**Calculated lattice parameter c, density of states near the Fermi level and volume per atom of crystals of space group P4mm that contain germanium**

The 8 crystals of space group P4mm that contain germanium in the table below were calculated with PBE in the unnamed plane-wave code, and for each we give the lattice parameter c, density of states near the Fermi level and volume per atom.

| crystal | c (Å) | DOS within 0.2 eV of the Fermi level (states/eV per atom) | volume per atom (Å³) |
|---|---|---|---|
| Ge2Sn2TeO | 10.5337 | 0.56 | 23.1 |
| Hf2V2SiGe | 7.2288 | 0.44 | 16.3 |
| Ni2Pt2Si3Ge | 9.8215 | 0.28 | 13.8 |
| Sc2V2SiGe | 7.1989 | 0.89 | 16.9 |
| Zr2V2SiGe | 7.2927 | 0.49 | 16.7 |
| Ti2V2SiGe | 7.0165 | 0.58 | 14.9 |
| Mg2ZnGeS4 | 10.5415 | 0.05 | 18.2 |
| Hf2Ge2TeO | 8.9489 | 0.15 | 18.6 |

Crystals with a higher density of states near the Fermi level tend to have a smaller lattice parameter c, though not necessarily without exceptions. Compare Ge2Sn2TeO and Hf2V2SiGe. Ge2Sn2TeO has the higher density of states near the Fermi level, 0.56 states/eV per atom against 0.44 states/eV per atom, yet the lattice parameter c of Ge2Sn2TeO, at 10.5337 Å, is larger than the 7.2288 Å of Hf2V2SiGe. The lattice parameter c is largest for Mg2ZnGeS4 (10.5415 Å) and smallest for Ti2V2SiGe (7.0165 Å).

Calculations of this kind do not tell us whether all of these crystals can be made, and some of them exist only on paper.